We calculate the maximum atomic spin moment, defect formation energy, outward shift of the neighbours and maximum shift of a host atom of 12 point defects in crystals that contain iron with PBEsol, running VASP 6.6.1, and collect the results in this table.

```
crystal,crystal structure,defect,max. spin moment of an atom (μB),defect formation energy (eV),mean outward shift of neighbours (Å),max. shift of a host atom (Å)
NbFeO4,P2/c,"Fe vacancy, cell of 23 atoms",3.888,3.8,0.2,0.24
FeSbO3,R3c,"O vacancy, cell of 29 atoms",3.644,3.4,0.1,0.35
AlFe2Mo,I4/mmm,"Al-on-Mo antisite, cell of 32 atoms",0.759,-1.1,0.0,0.02
FeCo,CsCl type,"Co-on-Fe antisite, cell of 32 atoms",2.711,0.2,0.0,0.03
Fe3Co3O8,R-3m,"Fe-on-Co antisite (6-fold site), cell of 28 atoms",2.224,-0.2,0.0,0.03
ScHfFe4,F-43m,"Fe vacancy, cell of 23 atoms",1.607,2.9,0.0,0.04
FeNiB2,P2_1/m,"B vacancy (site 2 of 2), cell of 31 atoms",0.967,1.5,0.0,0.09
FeNi6Sb,P4/mmm,"Fe vacancy, cell of 31 atoms",2.877,1.9,0.0,0.06
FePd,R-3m,"Pd vacancy, cell of 31 atoms",2.881,2.1,0.0,0.05
FePt3,Cu3Au type,"Pt vacancy, cell of 31 atoms",3.209,1.4,-0.1,0.07
Fe,bcc,"Fe vacancy, cell of 31 atoms",2.234,2.5,-0.1,0.06
TaFeSb,half-Heusler,"Fe-on-Sb antisite, cell of 24 atoms",2.573,3.4,-0.1,0.08
```

The defect formation energy and the maximum shift of a host atom tend to rise together: a higher defect formation energy usually comes with a larger maximum shift of a host atom. The Fe vacancy in ScHfFe4 and the B vacancy in FeNiB2 run against this tendency: the Fe vacancy in ScHfFe4 has the higher defect formation energy (2.9 eV against 1.5 eV), yet its maximum shift of a host atom is smaller (0.04 Å against 0.09 Å). A further exception involves the Pd vacancy in FePd and the Pt vacancy in FePt3. The Pd vacancy in FePd has the higher defect formation energy (2.1 eV against 1.4 eV), but its maximum shift of a host atom is smaller (0.05 Å against 0.07 Å). The mean maximum shift of a host atom is 0.21 Å among the 3 crystals that contain oxygen and 0.06 Å among the others.